**Maximum atomic spin moment, density of states near the Fermi level and work function of films that contain tin**

Listed here are 9 films that contain tin together with their maximum atomic spin moment, density of states near the Fermi level and work function, each value having been calculated at the PBEsol level in GPAW.

```
crystal          crystal structure                    film  max. spin moment of an atom (μB)  DOS within 0.2 eV of the Fermi level (states/eV per atom)  work function (eV)
MnAl2ReSn2(001)              P-4m2                  18.3 Å                               2.7                                                        0.4               4.611
Mn2CuSn(100)                  Ama2                   6.4 Å                               3.2                                                        0.8               4.469
Fe4Sn3Pb(10-11)                  –  8 Å, Pb at the surface                               2.3                                                        0.9               4.223
MnRh2Sn(110)               Heusler                   6.6 Å                               3.8                                                        0.7               4.592
Fe3Sn(0001)                      –  8 Å, Sn at the surface                               2.3                                                        0.7               4.645
InFe4Sn3(10-11)                  –  8 Å, In at the surface                               2.3                                                        1.0               4.307
TiFe2Sn(110)               Heusler                   8.4 Å                               1.4                                                        1.0               4.408
ZrCo2Sn(110)               Heusler                   4.4 Å                               0.0                                                        0.9               3.764
MnCu2Sn(001)                  Cmcm                   8.6 Å                               3.6                                                        0.5               4.393
```

Averaged over the 4 crystals that contain manganese, the density of states near the Fermi level is 0.6 states/eV per atom. For the remaining crystals the average is 0.9 states/eV per atom. As a rule, those crystals whose maximum atomic spin moment is larger have a density of states near the Fermi level that is lower. Not every crystal fits. MnRh2Sn(110) has a larger maximum atomic spin moment than MnAl2ReSn2(001) (3.8 μB against 2.7 μB), but a higher density of states near the Fermi level (0.7 states/eV per atom against 0.4 states/eV per atom).